A computational survey of band gap and formation energy in crystals of space group Pmc2_1 that contain oxygen

For 10 crystals of space group Pmc2_1 that contain oxygen, the band gap and formation energy were determined by calculation. The method was PBEsol and the code was Quantum ESPRESSO. The mean atomic mass is not a calculated quantity but follows directly from the chemical formula.

| crystal | band gap (eV) | mean atomic mass (u) | formation energy (eV/atom) |
|---|---|---|---|
| ZnCdO2 | 0.00 | 52.45 | −1.228 |
| WMoO5 | 0.00 | 51.40 | −1.916 |
| NbGaO4 | 2.13 | 37.77 | −2.186 |
| TiWO5 | 0.84 | 44.53 | −2.407 |
| HfWO5 | 0.70 | 63.19 | −2.507 |
| TaNbO5 | 2.71 | 50.55 | −2.723 |
| TiVO4 | 0.00 | 27.13 | −2.746 |
| TiSiO4 | 3.75 | 23.32 | −2.945 |
| ZrTiO4 | 2.80 | 33.85 | −3.201 |
| ZrHfO4 | 4.32 | 55.62 | −3.396 |

Comparing TaNbO5 with TiVO4, the formation energy is almost unchanged (−2.723 eV/atom and −2.746 eV/atom), yet the band gap separates them clearly, with 2.71 eV and 0.00 eV. On the whole, the data show an inverse tendency, with a smaller band gap mostly found alongside a higher formation energy.

NbGaO4 and TiVO4 run counter to this tendency. The formation energy of NbGaO4 (−2.186 eV/atom) exceeds that of TiVO4 (−2.746 eV/atom), whereas the band gap of NbGaO4 (2.13 eV) is larger than that of TiVO4 (0.00 eV). Among the 3 crystals that contain tungsten, the mean band gap is 0.51 eV. The remaining crystals have a mean of 2.24 eV.